This table gives calculated values of net spin moment per atom, density of states near the Fermi level and degree of spin polarisation near the Fermi level for 9 crystals that contain nickel. The calculations were done with r2SCAN+rVV10 in VASP 6.6.1. A separate method, PBEsol, was used to relax the crystal structures before these calculations were run. The mean atomic mass in the table is not a result of the calculations. It follows directly from the chemical formula.

| crystal | structure | net moment per atom (μB) | DOS within 0.2 eV of the Fermi level (states/eV per atom) | degree of spin polarisation (%) | mean atomic mass (u) |
|---|---|---|---|---|---|
| TiNi2W | P4/mmm | 0.157 | 0.731 | 13 | 87 |
| NiPd2Pt | Pmm2 | 0.499 | 1.047 | 59 | 117 |
| Co3NiSiPb | P3m1 | 0.613 | 0.684 | 54 | 78 |
| Co2NiCu | I4/mmm | 1.063 | 0.923 | 70 | 60 |
| FeCoNi5Pd | P4/mmm | 1.151 | 1.132 | 74 | 64 |
| FeCo3Ni3Pd | P-4m2 | 1.337 | 0.869 | 69 | 64 |
| Co3Ni2 | C2/m | 1.362 | 0.759 | 65 | 59 |
| Fe2Co3Ni3 | P-4m2 | 1.600 | 0.635 | 57 | 58 |
| Fe7Ni | P-6m2 | 2.351 | 0.971 | 74 | 56 |

The degree of spin polarisation near the Fermi level and the density of states near the Fermi level tend to rise together in this table, although not without exception. Compared with NiPd2Pt, Co2NiCu has the higher degree of spin polarisation near the Fermi level (70 % against 59 %), yet its density of states near the Fermi level of 0.923 states/eV per atom is lower than the 1.047 states/eV per atom of NiPd2Pt. Splitting the table in two is useful here: the 4 crystals that contain iron average 68 % in degree of spin polarisation near the Fermi level, and the others average 52 %.